Calculated band gaps of crystals of space group P-1

Below are the band gaps of 10 crystals of space group P-1. They were calculated with revTPSS. The program was VASP 6.6.1. The geometries come from an earlier relaxation with r2SCAN, a separate method. The formula of each crystal gives its mean atomic mass. No calculation is involved in that value.

| crystal | mean atomic mass (u) | band gap (eV) |
|---|---|---|
| Cs3Mg3Br5Cl4 | 68 | 4.5 |
| ScTaO4 | 48 | 3.6 |
| Zn2PHO5 | 27 | 3.5 |
| Zn2AsHO5 | 32 | 2.6 |
| K4PbO4 | 48 | 2.0 |
| BaFe2P2O8 | 34 | 0.2 |
| TaW12Mo | 177 | 0.0 |
| CuIr | 128 | 0.0 |
| Zn2NiCuS8 | 42 | 0.0 |
| AlCu | 45 | 0.0 |

The mean band gap is 0.0 eV for the 3 crystals that contain copper. It is 2.3 eV for all other crystals. No clear link between the mean atomic mass and the band gap appears in this table.

Whether each of these crystals can be made is not shown by these calculations. Some have so far existed only on paper.